Mean nearest-neighbour distance and band gap in crystals of 5 elements

For 8 crystals of 5 elements, the mean nearest-neighbour distance and band gap given below were obtained from PW91 calculations performed in SIESTA 5.4.2. Unlike the other quantities, the mean atomic mass is obtained from the formula rather than from the calculations.

```
crystal	mean nearest-neighbour distance (Å)	band gap (eV)	mean atomic mass (u)
ZrSi3GeSnN8 (Pm)	1.84	1.800	34
BaMoAsPO8 (Cm)	1.77	0.000	39
BaSrH3NO6 (P-6)	1.38	2.653	28
MgScGaSnN4 (Pm)	2.05	1.119	39
SrHfTiSnO6 (Pmm2)	2.06	1.741	53
BaSrHfTiO6 (F-43m)	2.18	2.402	55
BaSrHfTiO6 (Pmm2)	2.13	2.447	55
ZnCu2SnSe2S2 (P-4)	2.38	0.000	67
```

The smallest mean nearest-neighbour distance in the table is that of BaSrH3NO6 (1.38 Å), and the largest mean nearest-neighbour distance is that of ZnCu2SnSe2S2 (2.38 Å). Across the table, mean atomic mass and mean nearest-neighbour distance tend to increase together: crystals with a higher mean atomic mass mostly have a larger mean nearest-neighbour distance. The tendency does not hold for BaMoAsPO8 relative to ZrSi3GeSnN8: with 39 u against 34 u, BaMoAsPO8 has the higher mean atomic mass, but its mean nearest-neighbour distance of 1.77 Å is smaller than that of ZrSi3GeSnN8, 1.84 Å. The calculations say nothing about whether all of these crystals can be made, and some of them exist only on paper.